## Overview of maximum atomic spin moment and gap between filled and empty levels in point defects in crystals that contain oxygen

This table lists the maximum atomic spin moment and gap between filled and empty levels of 8 point defects in crystals that contain oxygen, as calculated with PBEsol in SIESTA 5.4.2. Before these calculations, all structures were relaxed with HSE06.

```
crystal    crystal structure                      defect  max. spin moment of an atom (μB)  gap between filled and empty levels (eV)
Ba2LaRuO6                R-3   S-doped, cell of 30 atoms                              1.85                                      0.00
Ta2O5                   Pmmn                    6.25% Cr                              0.99                                      1.00
Sr3MoO6               P2_1/c   P-doped, cell of 40 atoms                              0.59                                      0.02
NbAlO4                  C2/m  Sn-doped, cell of 36 atoms                              0.56                                      0.15
BaLa2PdO5             P4/mbm   P-doped, cell of 36 atoms                              0.52                                      0.00
NbGaO4                  C2/m                      25% Zn                              0.50                                      0.12
Ca2PtO4                 Pbam   N-doped, cell of 28 atoms                              0.48                                      0.30
SrLu2O4                 Cmcm  In-doped, cell of 28 atoms                              0.41                                      0.00
```

Across the table, knowing the maximum atomic spin moment of a crystal says little about its gap between filled and empty levels.